Outward shift of the neighbours, maximum shift of a host atom and maximum gap near the Fermi level of point defects in crystals that contain silicon

Calculated values of the outward shift of the neighbours, maximum shift of a host atom and maximum gap near the Fermi level are reported for 12 point defects in crystals that contain silicon. All calculations were performed with VASP 6.6.1 at the r2SCAN level.

```
crystal,crystal structure,defect,mean outward shift of neighbours (Å),max. shift of a host atom (Å),max. gap near the Fermi level (eV)
Si5Ge2C,I-4,"Ge-on-C antisite, cell of 32 atoms",0.342,0.34,0.21
SiC,P6_3mc,"Si vacancy (site 3 of 3), cell of 47 atoms",0.257,0.31,0.77
GeSiC2,P-4m2,"Ge-on-C antisite (next to 2 Ge and 2 Si), cell of 32 atoms",0.240,0.25,0.36
Si3Ge2SnN8,Pm,"Ge vacancy (site 2 of 2), cell of 27 atoms",0.204,0.41,1.40
SiGe2SnO8,Cmmm,"Ge vacancy, cell of 23 atoms",0.112,0.17,2.15
Zr3Si3N8,R3,"N vacancy (next to 3 Si), cell of 27 atoms",0.055,0.16,1.25
Si5Ge,Cm,"Ge-on-Si antisite (site 5 of 10), cell of 36 atoms",0.033,0.04,0.61
Si5GeN8,I-4,"N vacancy (next to 3 Si), cell of 27 atoms",-0.041,0.16,1.26
SiO2,P4_2/mnm,"O vacancy, cell of 23 atoms",-0.046,0.08,4.24
Si3Ge3N8,R3,"Si-on-Ge antisite, cell of 28 atoms",-0.090,0.10,3.62
Si5GeSn2,Cmm2,"Ge-on-Sn antisite, cell of 32 atoms",-0.134,0.14,0.41
SiGeSn2O8,C2/m,"Si-on-Sn antisite, cell of 36 atoms",-0.192,0.22,2.08
```

Crystals with a larger outward shift of the neighbours tend to show a larger maximum shift of a host atom as well. This tendency is not followed by the Ge-on-Si antisite in Si5Ge and the Si-on-Sn antisite in SiGeSn2O8. Although the outward shift of the neighbours of the Ge-on-Si antisite in Si5Ge is larger (0.033 Å against -0.192 Å), its maximum shift of a host atom of 0.04 Å is smaller than the 0.22 Å of the Si-on-Sn antisite in SiGeSn2O8. For the 3 crystals that contain carbon, the outward shift of the neighbours averages 0.280 Å, against -0.011 Å for all other entries. The outward shifts of the neighbours range from -0.192 Å for the Si-on-Sn antisite in SiGeSn2O8 to 0.342 Å for the Ge-on-C antisite in Si5Ge2C.